We calculate the minimum optical phonon frequency, Debye temperature and estimated Vickers hardness of 6 crystals of three elements with SevenNet-l3i5, running SevenNet 0.13.0, and collect the results in this table.

| crystal | structure | min. optical phonon at Γ (cm⁻¹) | elastic Debye temperature (K) | estimated Vickers hardness (GPa) |
|---|---|---|---|---|
| Si4GeC5 | I-4 | 240.70 | 864.3 | 19.0 |
| Si3GeC2 | Cm | 70.63 | 532.4 | 8.1 |
| Al4InSb5 | Cm | 37.21 | 202.5 | 2.4 |
| Si7GeC8 | R3m | 81.88 | 890.5 | 18.9 |
| In3AsP2 | P3m1 | 48.64 | 269.5 | 4.4 |
| Ga2In3As5 | Imm2 | 48.01 | 240.9 | 3.8 |

As a rule, though not without exceptions, the estimated Vickers hardness is higher where the Debye temperature is higher. Compare Si7GeC8 with Si4GeC5: Si7GeC8 has a higher Debye temperature (890.5 K against 864.3 K), and still its estimated Vickers hardness is lower (18.9 GPa against 19.0 GPa). The Debye temperature ranges from 202.5 K for Al4InSb5 to 890.5 K for Si7GeC8. For the 3 crystals that contain indium, the Debye temperature averages 237.6 K, compared with 762.4 K for the rest.